Here we report the effective hole mass and energy above the bulk for 11 single layers that contain bromine, all calculated with rev-vdW-DF2 using VASP.

```json
[
  {"crystal": "Ni2BrCl3", "hole mass (mₑ)": 0.83, "energy above the bulk (J/m²)": 0.23},
  {"crystal": "AlTlBr4", "hole mass (mₑ)": 0.64, "energy above the bulk (J/m²)": 0.23},
  {"crystal": "CdSnI3Br", "hole mass (mₑ)": 0.83, "energy above the bulk (J/m²)": 0.19},
  {"crystal": "Ge2PBr", "hole mass (mₑ)": 0.53, "energy above the bulk (J/m²)": 0.28},
  {"crystal": "In2BrCl", "hole mass (mₑ)": 0.60, "energy above the bulk (J/m²)": 0.31},
  {"crystal": "In2IBr", "hole mass (mₑ)": 0.39, "energy above the bulk (J/m²)": 0.34},
  {"crystal": "BiBr3", "hole mass (mₑ)": 2.44, "energy above the bulk (J/m²)": 0.17},
  {"crystal": "InBr", "hole mass (mₑ)": 0.62, "energy above the bulk (J/m²)": 0.32},
  {"crystal": "MoBr2O2", "hole mass (mₑ)": 1.14, "energy above the bulk (J/m²)": 0.20},
  {"crystal": "Al2InTlBr8", "hole mass (mₑ)": 0.66, "energy above the bulk (J/m²)": 0.23},
  {"crystal": "CrBr3", "hole mass (mₑ)": 3.93, "energy above the bulk (J/m²)": 0.23}
]
```

The effective hole mass and the energy above the bulk tend to move in opposite directions: a larger effective hole mass usually comes with a lower energy above the bulk. CrBr3 breaks the pattern relative to CdSnI3Br. Its effective hole mass is larger (3.93 mₑ against 0.83 mₑ), while its energy above the bulk is higher (0.23 J/m² against 0.19 J/m²). The energy above the bulk ranges from 0.17 J/m² for BiBr3 to 0.34 J/m² for In2IBr.